Calculated formation energy and density for crystals of four elements

The table lists the formation energy and density of 10 crystals of four elements, calculated with optB88-vdW in SIESTA. Only the formula is needed for the mean atomic mass, so it does not depend on the calculations.

| crystal | formation energy (eV/atom) | mean atomic mass (u) | density (g/cm³) |
|---|---|---|---|
| K4BiSbO5 (Amm2) | -1.559 | 51.6 | 3.895 |
| Sc4Ge2Te5Se3 (R3m) | -0.422 | 85.7 | 4.796 |
| Na2TaNbO6 (C2) | -2.820 | 41.6 | 5.044 |
| LaScNb2O8 (Cm) | -3.456 | 41.5 | 5.112 |
| Ge2BiSb3Se8 (C222) | -0.194 | 96.5 | 5.760 |
| Ba2NbBiO6 (I4/m) | -2.853 | 67.3 | 6.913 |
| Ni3PdPt2Si6 (P4mm) | -0.382 | 70.1 | 8.541 |
| Pd3IrSi3Ge (Pm) | -0.438 | 83.5 | 8.860 |
| Ti3Ir3SiGe2 (P3) | -0.748 | 99.3 | 10.637 |
| AlNiPtIr (R3m) | -0.297 | 118.2 | 13.879 |

For the formation energy, the extremes are Ge2BiSb3Se8 at -0.194 eV/atom and LaScNb2O8 at -3.456 eV/atom. In most cases, a crystal with a higher mean atomic mass also has a higher formation energy. The tendency does not hold for Ti3Ir3SiGe2 and Ni3PdPt2Si6: Ti3Ir3SiGe2 has the higher mean atomic mass, 99.3 u against 70.1 u, but a lower formation energy, -0.748 eV/atom against -0.382 eV/atom. A mean formation energy of -3.043 eV/atom is found for the 3 crystals that contain niobium, and one of -0.577 eV/atom for the others.